### Calculated volume per atom and density for crystals of space group Cmcm

This table covers volume per atom and density for 14 crystals of space group Cmcm. The numbers come from calculations. They were run in the unnamed plane-wave code with PBEsol. The mean atomic mass comes straight from the chemical formula. It is not part of the calculations.

```
crystal	volume per atom (Å³)	density (g/cm³)	mean atomic mass (u)
Bi	33.1	10.48	209
Ag	16.7	10.73	108
ZrTlCuSe3	22.8	7.24	99
CuI	26.9	5.87	95
HfSi2	15.9	8.19	78
YbAl2Ni	17.2	6.91	71
NiGe	12.8	8.48	66
ZrSi	17.2	5.74	60
ZrSi2	16.3	5.00	49
K	72.8	0.89	39
Cr3C2	8.7	6.89	36
TiSi2	13.9	4.14	35
AlCrB	10.1	4.93	30
MgSi	18.5	2.35	26
```

The density and the mean atomic mass tend to rise together. A higher density usually comes with a higher mean atomic mass. Some crystals may not follow. NiGe and CuI break this trend. NiGe has the higher density of the two, 8.48 g/cm³ against 5.87 g/cm³. Yet its mean atomic mass is lower: 66 u against 95 u. More room per atom explains why CuI is less dense than NiGe. The volume per atom of CuI is 26.9 Å³. That of NiGe is 12.8 Å³. This holds even though CuI has the heavier atoms. Density is mean atomic mass over volume per atom. Here the density grows steadily: TiSi2 4.14 g/cm³, ZrSi2 5.00 g/cm³, HfSi2 8.19 g/cm³. The only change is one element, going down its group.